The table lists 6 antimony-doped crystals that contain carbon together with their substitution energy and change in volume per atom, as calculated with PET-OMat-S+D3(BJ) in UPET 0.3.1.

\begin{tabular}{lrrrr}
\hline
crystal & crystal structure & defect & substitution energy (eV) & change in volume (\%) \\
\hline
SiC & P6\_3mc & Sb-doped, cell of 32 atoms & 3.6 & 2.645 \\
TiSiC2 & P3m1 & Sb-doped, cell of 32 atoms & 2.2 & 2.591 \\
Si3GeC4 & P-43m & Sb-doped, cell of 32 atoms & 2.0 & 1.649 \\
Zr3Si5C8 & P-4 & Sb-doped, cell of 32 atoms & 1.9 & 2.617 \\
Si5SnC6 & R3 & Sb-doped, cell of 48 atoms & 0.7 & -0.233 \\
SiPbC2 & R3m & Sb-doped, −1\% biaxial strain in the (0001) plane, cell of 28 atoms & -1.2 & -0.635 \\
\hline
\end{tabular}

- At the top end of the change in volume per atom column is Sb-doped SiC (2.645 %), and at the bottom end is Sb-doped SiPbC2 (-0.635 %).
- As a rough rule here, the higher the substitution energy, the larger the change in volume per atom.
- Sb-doped TiSiC2 and Sb-doped Zr3Si5C8 go against this. The substitution energy of Sb-doped TiSiC2 is higher (2.2 eV versus 1.9 eV), but its change in volume per atom, 2.591 %, is smaller than the 2.617 % of Sb-doped Zr3Si5C8.